# Crystals of space group Cmmm that contain oxygen: density of states near the Fermi level, lattice parameter b and lattice parameter c

For 6 crystals of space group Cmmm that contain oxygen, the density of states near the Fermi level, lattice parameter b and lattice parameter c were calculated with PBEsol+U in VASP. The results are listed in the table below.

| crystal | DOS within 0.2 eV of the Fermi level (states/eV per atom) | b (Å) | c (Å) |
|---|---|---|---|
| VRuO4 | 0.565 | 6.64 | 2.7661 |
| NbMoO4 | 0.495 | 7.01 | 2.7857 |
| LuWO4 | 0.469 | 6.85 | 3.2539 |
| LaWO4 | 0.387 | 7.15 | 3.3536 |
| ScWO4 | 0.350 | 6.96 | 2.9904 |
| TaNbO4 | 0.461 | 6.98 | 2.8741 |

Crystals with a higher density of states near the Fermi level tend to have a smaller lattice parameter c. The tendency does not hold for LuWO4 and ScWO4. The density of states near the Fermi level of LuWO4, 0.469 states/eV per atom, is higher than that of ScWO4, 0.350 states/eV per atom, but its lattice parameter c, 3.2539 Å, is larger than the 2.9904 Å of ScWO4. No crystal in the table exceeds the density of states near the Fermi level of VRuO4, which is 0.565 states/eV per atom, and none falls below that of ScWO4, which is 0.350 states/eV per atom. Among the 3 crystals that contain tungsten, the density of states near the Fermi level averages 0.402 states/eV per atom, and among the others it averages 0.507 states/eV per atom.